### Sheets that contain titanium: calculated electron affinity, minimum direct gap and ionisation energy

The electron affinity, minimum direct gap and ionisation energy of 9 sheets that contain titanium were calculated with HSEsol, using VASP 6.6.1, and are collected in the table. The calculations used structures previously relaxed with PBEsol.

```
crystal     electron affinity (eV)  minimum direct gap (eV)  ionisation energy (eV)
Ti3SnS8                      6.106                      0.4                     6.5
Hf4TiSnS12                   5.645                      1.3                     6.9
TiS2                         5.531                      1.0                     6.0
TiS3                         4.774                      1.1                     5.8
TiSeS                        5.536                      1.6                     6.8
TiTe2                        4.994                      1.0                     5.7
Ti4SeS7                      5.556                      0.3                     5.8
Hf2TiS6                      5.359                      1.3                     6.7
TiSe2                        5.409                      1.6                     6.7
```

A larger minimum direct gap generally goes with a higher ionisation energy in this set. TiS3 and Ti3SnS8 run counter to this trend. The minimum direct gap is 1.1 eV for TiS3 and 0.4 eV for Ti3SnS8, whereas the ionisation energy is 5.8 eV and 6.5 eV, so that the ionisation energy of TiS3 is lower despite its larger minimum direct gap.